## Results for films with (100) faces: electron affinity, ionisation energy and minimum direct gap

The table lists electron affinity, ionisation energy and minimum direct gap for 16 films with (100) faces. All values were calculated with WC in GPAW. The structures were not relaxed with the method used here. They were relaxed with r2SCAN first.

```json
[
  {"crystal": "BaH2(100)", "crystal structure": "Pnma", "film": "16.6 Å", "electron affinity (eV)": 2.11, "ionisation energy (eV)": 4.72, "minimum direct gap (eV)": 2.987},
  {"crystal": "TiO2(100)", "crystal structure": "rutile", "film": "6.9 Å", "electron affinity (eV)": 5.61, "ionisation energy (eV)": 7.76, "minimum direct gap (eV)": 2.142},
  {"crystal": "MgZn2Te3(100)", "crystal structure": "Imm2", "film": "6.5 Å", "electron affinity (eV)": 3.53, "ionisation energy (eV)": 5.39, "minimum direct gap (eV)": 2.070},
  {"crystal": "AlInAsP(100)", "crystal structure": "Pmn2_1", "film": "4.1 Å", "electron affinity (eV)": 3.77, "ionisation energy (eV)": 5.62, "minimum direct gap (eV)": 1.844},
  {"crystal": "P3N5(100)", "crystal structure": "Imm2", "film": "5.2 Å", "electron affinity (eV)": 4.46, "ionisation energy (eV)": 5.39, "minimum direct gap (eV)": 1.457},
  {"crystal": "Ga2InAs2P(100)", "crystal structure": "Imm2", "film": "8.1 Å", "electron affinity (eV)": 3.98, "ionisation energy (eV)": 5.13, "minimum direct gap (eV)": 1.237},
  {"crystal": "Pb2SeS(100)", "crystal structure": "P4/nmm", "film": "8.6 Å", "electron affinity (eV)": 3.33, "ionisation energy (eV)": 4.42, "minimum direct gap (eV)": 1.148},
  {"crystal": "Cd3TeSeS(100)", "crystal structure": "Imm2", "film": "8.7 Å", "electron affinity (eV)": 4.30, "ionisation energy (eV)": 5.44, "minimum direct gap (eV)": 1.137},
  {"crystal": "MgHg2Te3(100)", "crystal structure": "I-4m2", "film": "6.9 Å", "electron affinity (eV)": 4.00, "ionisation energy (eV)": 5.07, "minimum direct gap (eV)": 1.072},
  {"crystal": "Al2InSb3(100)", "crystal structure": "I-4m2", "film": "11.1 Å", "electron affinity (eV)": 4.20, "ionisation energy (eV)": 4.73, "minimum direct gap (eV)": 0.893},
  {"crystal": "GaTlSe2(100)", "crystal structure": "I4/mcm", "film": "4.0 Å", "electron affinity (eV)": 4.57, "ionisation energy (eV)": 5.42, "minimum direct gap (eV)": 0.844},
  {"crystal": "RbO(100)", "crystal structure": "Immm", "film": "6.2 Å", "electron affinity (eV)": 1.21, "ionisation energy (eV)": 2.04, "minimum direct gap (eV)": 0.829},
  {"crystal": "Ga3In2Sb5(100)", "crystal structure": "Imm2", "film": "8.9 Å", "electron affinity (eV)": 3.80, "ionisation energy (eV)": 4.48, "minimum direct gap (eV)": 0.805},
  {"crystal": "PbSbS2Br(100)", "crystal structure": "C2/m", "film": "20.5 Å", "electron affinity (eV)": 4.12, "ionisation energy (eV)": 4.75, "minimum direct gap (eV)": 0.629},
  {"crystal": "BaMgSi(100)", "crystal structure": "P4/nmm", "film": "4.6 Å", "electron affinity (eV)": 1.58, "ionisation energy (eV)": 1.99, "minimum direct gap (eV)": 0.553},
  {"crystal": "Ga5Sb3As2(100)", "crystal structure": "Imm2", "film": "6.3 Å", "electron affinity (eV)": 4.54, "ionisation energy (eV)": 4.75, "minimum direct gap (eV)": 0.453}
]
```

Most pairs of crystals follow one pattern. The one with the higher ionisation energy also has the larger electron affinity. One exception is AlInAsP(100) against Ga5Sb3As2(100). AlInAsP(100) has the higher ionisation energy (5.62 eV against 4.75 eV), but its electron affinity is smaller: 3.77 eV against 4.54 eV. MgZn2Te3(100) against Al2InSb3(100) is a further exception. For MgZn2Te3(100) the ionisation energy is 5.39 eV, for Al2InSb3(100) it is 4.73 eV, so MgZn2Te3(100) has the higher ionisation energy. The electron affinity of MgZn2Te3(100) is 3.53 eV, which is smaller than 4.20 eV.